We calculated the band gap and effective electron mass of 11 crystals that contain tellurium. The method was LDA, and the program was SIESTA. The crystal structures were relaxed beforehand with PBEsol. The mean atomic mass is given for reference. It is obtained from the formula, not from the calculations.

| crystal | structure | band gap (eV) | electron mass (mₑ) | mean atomic mass (u) |
|---|---|---|---|---|
| K2TeI3Cl3 | R3m | 1.664 | 0.436 | 76.98 |
| Li2Te | antifluorite | 2.764 | 0.358 | 47.16 |
| Li8Te3S | Pm-3m | 2.436 | 0.345 | 39.20 |
| LiAgTe | Pnma | 0.449 | 0.304 | 80.80 |
| ZnHg2Te3 | C2 | 0.412 | 0.285 | 141.56 |
| Zn3PbTe4 | P6_3mc | 0.326 | 0.155 | 114.22 |
| Ga2CdTe4 | I-4 | 1.056 | 0.102 | 108.89 |
| MgZn2Cd2Te5 | Imm2 | 1.060 | 0.086 | 101.79 |
| MgCd3Te2Se2 | P3m1 | 0.343 | 0.084 | 96.83 |
| Zn3CdTe4 | P6_3mc | 1.091 | 0.076 | 102.37 |
| Zn3HgTe4 | P6_3mc | 0.739 | 0.056 | 113.39 |

Crystals with a larger band gap tend to have a lower mean atomic mass. The trend is not strict. Ga2CdTe4 and MgCd3Te2Se2 run against this trend. Ga2CdTe4 has the larger band gap (1.056 eV against 0.343 eV). Yet its mean atomic mass is higher, at 108.89 u against 96.83 u.